Calculations with MACE-MPA-0 in MACE provided the volume per atom, elastic constant C12 and density of the 16 crystals of space group P3m1 listed here.

```
crystal     volume per atom (Å³)  C12 (GPa)  density (g/cm³)
AlGa2BN4                   9.971     237.52              4.9
TiMoCN                    10.166     198.98              6.9
Al3Ga2BN6                 10.238     263.78              4.3
Ta3Cr3C4                  11.011     173.07             11.3
CuRu                      13.139     170.19             10.4
LaYSc2O6                  13.255     162.57              5.2
GaB2P3                    14.224      62.77              3.6
La2LuScO6                 14.448     151.58              6.8
AlCuAg2                   15.955      70.38              8.0
Al2CuPt2                  16.058     117.75             10.5
CoCuSbAs                  16.532      86.45              8.0
Ga2InAsN2                 16.694      60.24              5.9
BaSrSnPbO6                19.412       4.71              5.5
LiCrAsBr                  19.743      29.83              4.5
Al6As5P                   23.031      66.12              3.4
SiGe4Sn                   24.710      44.58              4.9
```

Of the crystals listed, Al3Ga2BN6 has the highest elastic constant C12 (263.78 GPa) and BaSrSnPbO6 the lowest (4.71 GPa). As a tendency, the elastic constant C12 is lower for the crystals with a larger volume per atom.

Al2CuPt2 and GaB2P3 run against this tendency. The volume per atom is 16.058 Å³ for Al2CuPt2 and 14.224 Å³ for GaB2P3, but the elastic constant C12 of Al2CuPt2, 117.75 GPa, is higher than that of GaB2P3, 62.77 GPa. Crystals that contain nitrogen, 4 in this table, reach a mean elastic constant C12 of 190.13 GPa. The remaining crystals have a mean of 95.00 GPa.